### Calculated volume per atom, maximum zone-centre phonon frequency without LO shift, minimum optical phonon frequency and formation energy of crystals that contain bismuth

The table lists the volume per atom, maximum zone-centre phonon frequency without LO shift, minimum optical phonon frequency and formation energy of 9 crystals that contain bismuth, as calculated with r2SCAN in the unnamed code.

```
crystal             volume per atom (Å³)  max. phonon at Γ, no LO shift (cm⁻¹)  min. optical phonon at Γ (cm⁻¹)  formation energy (eV/atom)
ZrTiCo2Bi2 (P-4m2)                  18.8                                 250.3                            72.28                       -0.34
LiMgBi (P4/nmm)                     23.1                                 332.5                            51.27                       -0.45
AlGa3Bi2As2 (Cmm2)                  27.2                                 320.1                            46.96                       -0.19
Al2BiAs (P3m1)                      27.2                                 345.3                            45.98                       -0.23
Cd2Ag3BiO6 (C2/m)                   15.7                                 578.5                            36.67                       -0.81
CuBiS2 (Pnma)                       22.0                                 321.0                            26.54                       -0.38
CdSiBi2 (I-42d)                     33.6                                 297.7                            17.26                        0.20
Sr2ScBiO6 (R-3)                     13.8                                 713.8                           -34.01                       -2.67
Sr2TaBiO6 (Pmm2)                    16.8                                 787.4                           -93.05                       -2.62
```

Crystals with a higher formation energy tend to have a larger volume per atom as well. An exception is found for ZrTiCo2Bi2 and LiMgBi: the formation energy of ZrTiCo2Bi2 is higher (-0.34 eV/atom against -0.45 eV/atom), yet its volume per atom is smaller (18.8 Å³ against 23.1 Å³). The mean formation energy is -2.03 eV/atom for the 3 crystals that contain oxygen and -0.23 eV/atom for all others. The formation energy of CdSiBi2, 0.20 eV/atom, is the highest value in the table. At the other end, -2.67 eV/atom is obtained for Sr2ScBiO6. The phonon frequencies are tabulated with imaginary ones written as negative. Any negative value thus shows that this form of the structure is not stable.